Elemental crystals: calculated density and volume per atom

The table below lists the density and volume per atom of 13 elemental crystals, as calculated with revPBE in GPAW 26.7.0.

| crystal | structure | density (g/cm³) | volume per atom (Å³) |
|---|---|---|---|
| Ba | bcc | 3.4 | 67.8 |
| Sn | diamond | 5.2 | 37.5 |
| In | bcc | 6.7 | 28.5 |
| As | P6/mmm | 4.8 | 25.8 |
| Ge | P6_3/mmc | 4.9 | 24.5 |
| Cd | bcc | 7.7 | 24.3 |
| Zr | hcp | 6.4 | 23.7 |
| Mg | hcp | 1.7 | 23.6 |
| Ta | bcc | 16.2 | 18.5 |
| Ag | fcc | 9.8 | 18.4 |
| Pt | fcc | 20.4 | 15.8 |
| Zn | fcc | 7.0 | 15.5 |
| Ir | fcc | 21.9 | 14.6 |

- The largest volume per atom in this set belongs to Ba (67.8 Å³), and the smallest volume per atom belongs to Ir (14.6 Å³).
- The two properties tend to move in opposite directions: where the volume per atom is larger, the density is usually lower.
- The comparison between In and Mg departs from this pattern, since In has the larger volume per atom, 28.5 Å³ against 23.6 Å³, while its density is higher, 6.7 g/cm³ against 1.7 g/cm³.
- That In is denser than Mg while having the larger volume per atom is explained entirely by the masses of the atoms. In In they average 115 u, in Mg they average 24 u, and density is the mean atomic mass over the volume per atom.
- A similar volume per atom, 15.8 Å³ for Pt and 15.5 Å³ for Zn, does not lead to a similar density here: the values are 20.4 g/cm³ and 7.0 g/cm³.

As is usual for revPBE, the volumes are slightly larger than measured ones, and the densities accordingly slightly too low.